I calculated the band gaps of 10 crystals of space group Imm2 with MS2 in GPAW, and the table below lists the results. All geometries come from an earlier relaxation with r2SCAN. Mean atomic masses follow from the formulas alone.

| crystal | band gap (eV) | mean atomic mass (u) |
|---|---|---|
| TiSi2GeO8 | 2.29 | 25.4 |
| ZrSi2GeO8 | 3.15 | 29.0 |
| Si2GeSnO8 | 3.15 | 31.3 |
| Sc2Al2InN5 | 1.70 | 32.9 |
| Al2GaAs3 | 1.73 | 58.1 |
| NbWMoSi6 | 0.00 | 60.1 |
| Cu2GeSe3 | 0.00 | 72.8 |
| HfTiPb2O6 | 2.59 | 73.7 |
| Ta2W2Si7Ge | 0.00 | 83.2 |
| TaNbP2 | 0.00 | 84.0 |

As a rough rule, a higher mean atomic mass comes with a smaller band gap in these crystals. HfTiPb2O6 and Sc2Al2InN5 do not fit the trend: mean atomic mass 73.7 u against 32.9 u, yet band gap 2.59 eV against 1.70 eV, so the band gap of HfTiPb2O6 is larger. Si2GeSnO8 and TiSi2GeO8 likewise do not fit. I get a higher mean atomic mass for Si2GeSnO8 (31.3 u) than for TiSi2GeO8 (25.4 u), and still the band gap of Si2GeSnO8 (3.15 eV) is larger than that of TiSi2GeO8 (2.29 eV). Averaged over the 4 crystals that contain oxygen, the band gap is 2.79 eV. For the rest it is 0.57 eV. Cu2GeSe3 and HfTiPb2O6 have nearly the same mean atomic mass (72.8 u and 73.7 u), but clearly different band gaps (0.00 eV and 2.59 eV).